I used UPET with PET-OMat-S to calculate the Debye temperature and Young's modulus for 13 crystals of space group C222. The table gives the values I obtained. The column with the mean atomic mass only depends on the formula, so it is not a calculated result.

| crystal | elastic Debye temperature (K) | mean atomic mass (u) | Young's modulus (GPa) |
|---|---|---|---|
| ZnCd3PbTe4Se | 118.5 | 119.92 | 21 |
| MgZnCd3Te4Se | 177.1 | 101.63 | 39 |
| In2SbP | 213.2 | 95.59 | 59 |
| Zr3HfO8 | 394.7 | 48.35 | 125 |
| HfTiNb2Ge8 | 409.5 | 82.77 | 204 |
| Co2NiCu2Ru3 | 423.8 | 75.86 | 231 |
| Ti2NbGe6 | 431.2 | 69.38 | 192 |
| Si11Ge | 470.1 | 31.80 | 110 |
| Zr3TaSi8 | 529.8 | 56.61 | 233 |
| WMo2Si6 | 583.7 | 60.47 | 325 |
| ZrTiNb2Si8 | 634.0 | 45.80 | 275 |
| NbMo2Si6 | 654.6 | 50.37 | 334 |
| Fe3CoB4 | 723.6 | 33.71 | 341 |

There is a rough trend in the table. The crystals with a higher Debye temperature usually also have a higher Young's modulus. For Si11Ge and HfTiNb2Ge8, the relation is reversed. The Debye temperature of Si11Ge is higher (470.1 K against 409.5 K), but its Young's modulus is lower (110 GPa against 204 GPa). At the top of the range for Young's modulus is Fe3CoB4 with 341 GPa, and at the bottom is ZnCd3PbTe4Se with 21 GPa. I split the table into the 5 crystals that contain silicon and the rest. The first group has a mean Young's modulus of 255 GPa, the second one of 152 GPa.